This table collects 10 crystals of space group I-42m. Their band gaps were calculated with GPAW at the SCAN level. Structure relaxation was done in an earlier step, using r2SCAN. Mean atomic masses are taken from the formulas and are not part of the calculated output.

```
crystal     band gap (eV)  mean atomic mass (u)
Na2SrSiS4           3.548                    36
HfZnCu2Se4          1.145                    86
GaInAg2S4           0.767                    66
Si7Ge               0.722                    34
NbCu3S4             0.517                    51
NbCu3Se4            0.333                    75
ZnIn2SnSb4          0.000                   113
NbCu3Te4            0.000                    99
Au2HgSiSe4          0.000                   117
GaInAu2S4           0.000                    88
```

Take NbCu3S4 0.517 eV, NbCu3Se4 0.333 eV, NbCu3Te4 0.000 eV: a single element moves down its group from one entry to the next, and the band gap goes down every time. Crystals with a higher mean atomic mass tend to have a smaller band gap, though not in every case. The trend does not hold for HfZnCu2Se4 and NbCu3S4. HfZnCu2Se4 has a higher mean atomic mass than NbCu3S4 (86 u and 51 u). Its band gap of 1.145 eV is still larger than the 0.517 eV of NbCu3S4. The 3 crystals that contain silicon have a mean band gap of 1.423 eV. The others average 0.395 eV.